For 10 crystals of three elements, the minimum direct gaps were calculated with optB88-vdW using VASP 6.6.1. The results are collected in the following table. Prior to these calculations, all structures had been relaxed using PBEsol. The mean atomic mass is not a product of the calculations. It is fixed by the chemical formula.

```
crystal	minimum direct gap (eV)	mean atomic mass (u)
TiSiO4 (C2)	3.498	23.32
YH2F (P4/mmm)	2.554	27.48
ZrTiO4 (Cmmm)	2.288	33.85
HfTi3O8 (C222)	2.258	37.51
WMoO6 (P2_1)	1.268	46.97
NbCu3S4 (I-42m)	0.512	51.47
TaSbO5 (I4mm)	1.884	54.67
Ba3Nb2O8 (R-3m)	4.835	55.83
ScAuO2 (P6_3/mmc)	2.008	68.48
LuAgS2 (I4_1/amd)	2.597	86.74
```

Comparing the mean atomic mass with the minimum direct gap across the table reveals no clear pattern. Of the crystals in the table, Ba3Nb2O8 has the largest minimum direct gap (4.835 eV) and NbCu3S4 the smallest (0.512 eV).